For 10 crystals that contain hafnium, the density and volume per atom were calculated with r2SCAN, using the unnamed plane-wave code. The results are given in the following table. Mean atomic masses follow from the formulas alone and are not part of the computed results.

```
crystal	structure	density (g/cm³)	volume per atom (Å³)	mean atomic mass (u)
Ba2ScHfO6	Fm-3m	6.7	14.6	59.4
BaHfAl2O6	R32	7.2	10.8	46.6
Hf3SnO8	Cmmm	10.0	10.8	65.2
ZrHf3In4N8	I4mm	10.2	12.2	74.9
Hf3VN4	Pm-3m	11.9	11.2	80.3
HfSnO4	I4_1/a	8.8	11.3	60.2
HfVN2	P4/mmm	10.4	10.3	64.4
Hf2N	Pnnm	13.4	15.3	123.7
HfTi3O8	R-3m	6.5	9.6	37.5
HfW2	cubic Laves	16.6	18.2	182.1
```

Among these crystals the volume per atom is largest for HfW2 (18.2 Å³) and smallest for HfTi3O8 (9.6 Å³). The data show that a higher mean atomic mass is usually found alongside a larger volume per atom. One departure from this concerns Ba2ScHfO6 and Hf3SnO8. Although the volume per atom of Ba2ScHfO6 is larger, at 14.6 Å³ against 10.8 Å³, its mean atomic mass is lower, at 59.4 u against 65.2 u.